Memo on gap between filled and empty levels and defect formation energy of point defects in crystals that contain beryllium

I ran PBE calculations in Quantum ESPRESSO for 15 point defects in crystals that contain beryllium and collected their gap between filled and empty levels and defect formation energy in the table below.

| crystal | crystal structure | defect | gap between filled and empty levels (eV) | defect formation energy (eV) |
|---|---|---|---|---|
| Li3Be4AgP4 | I4mm | P vacancy (site 1 of 3), cell of 23 atoms | 0.00 | 2.177 |
| BeO | wurtzite | O interstitial, +2.4% biaxial strain in the (0001) plane, cell of 37 atoms | 5.76 | 8.776 |
| Li2Be2GeS | P4mm | S vacancy, cell of 23 atoms | 0.00 | 3.111 |
| SrBe3O4 | P-62c | O vacancy (3-fold site), cell of 47 atoms | 1.96 | 6.888 |
| ZnBe3O4 | Amm2 | Be-on-Zn antisite, cell of 32 atoms | 4.01 | −2.924 |
| LaBeSbO | P4/nmm | Be interstitial, cell of 33 atoms | 0.52 | 1.923 |
| LiBeAs | P4/nmm | Li vacancy, cell of 47 atoms | 0.00 | 1.386 |
| CsBe2BO3F2 | R32 | B vacancy, cell of 35 atoms | 0.00 | 11.406 |
| ZnBeSe2 | P3m1 | Be-on-Zn antisite, cell of 36 atoms | 2.20 | −0.284 |
| MgBe3O4 | Cm | Mg-on-Be antisite (site 3 of 3), cell of 32 atoms | 5.49 | 0.682 |
| ZnBeS2 | P3m1 | S-on-Be antisite, −3% biaxial strain in the (0001) plane, cell of 36 atoms | 1.00 | 4.723 |
| BeSO4 | I-4 | O vacancy, cell of 29 atoms | 5.66 | 3.011 |
| Mg2BeSeS2 | P3m1 | Se-on-S antisite (next to 3 Be and 1 Mg), cell of 24 atoms | 2.51 | 0.106 |
| KBe2BO3F2 | R32 | K vacancy, cell of 35 atoms | 0.00 | 6.241 |
| ZnBeO2 | P3m1 | O vacancy (next to 3 Be and 1 Zn), cell of 35 atoms | 1.56 | 5.004 |

Knowing the defect formation energy of a crystal in this set tells me little about its gap between filled and empty levels. Mean gap between filled and empty levels: 0.00 eV for the 3 crystals that contain lithium, 2.56 eV for the others.